# Density of states near the Fermi level, formation energy and mean nearest-neighbour distance of crystals that contain niobium

This table contains 14 crystals that contain niobium. Their density of states near the Fermi level, formation energy and mean nearest-neighbour distance were not taken from experiment but calculated with PBEsol in Quantum ESPRESSO.

| crystal | DOS within 0.2 eV of the Fermi level (states/eV per atom) | formation energy (eV/atom) | mean nearest-neighbour distance (Å) |
|---|---|---|---|
| NbVSe4 (Cmmm) | 0.72 | -0.6164 | 2.454 |
| HfNb4N5 (Immm) | 0.35 | -1.3791 | 2.181 |
| Ti3Nb2N5 (Immm) | 0.44 | -1.6655 | 2.109 |
| Nb2Cu (P4/mmm) | 0.70 | 0.6531 | 2.572 |
| NbO2 (fluorite) | 1.16 | -2.4356 | 2.142 |
| NbCu (WC type) | 0.78 | 0.2316 | 2.723 |
| NaCaNbBiO6 (F-43m) | 0.17 | -2.0275 | 2.173 |
| Na2NbOsO6 (R-3) | 0.41 | -1.9642 | 2.045 |
| Hf2NbVN4 (P-6m2) | 0.46 | -1.5150 | 2.166 |
| Ca2TiNbO6 (Pmm2) | 0.21 | -3.0431 | 2.039 |
| NbO (Pm-3m) | 0.37 | -2.1310 | 2.095 |
| Ti2NbCN2 (Imm2) | 0.36 | -1.4576 | 2.112 |
| TaNb3N4 (C2/m) | 0.42 | -1.1928 | 2.148 |
| HfTiNb2N4 (P2/m) | 0.40 | -1.5944 | 2.160 |

In general, a larger mean nearest-neighbour distance goes with a higher formation energy in this table, although the relation does not hold for every pair. An exception to this tendency is NaCaNbBiO6: its mean nearest-neighbour distance is larger than that of Ti2NbCN2 (2.173 Å against 2.112 Å), yet its formation energy is lower (-2.0275 eV/atom against -1.4576 eV/atom). A further exception is found for NbO2 and Na2NbOsO6: the mean nearest-neighbour distance of NbO2 is larger (2.142 Å against 2.045 Å), yet its formation energy is lower (-2.4356 eV/atom against -1.9642 eV/atom). At the upper end of the range of formation energy lies Nb2Cu with 0.6531 eV/atom. At the lower end lies Ca2TiNbO6 with -3.0431 eV/atom. Averaged over the 5 crystals that contain oxygen, the formation energy is -2.3203 eV/atom. For the other crystals the average is -0.9485 eV/atom.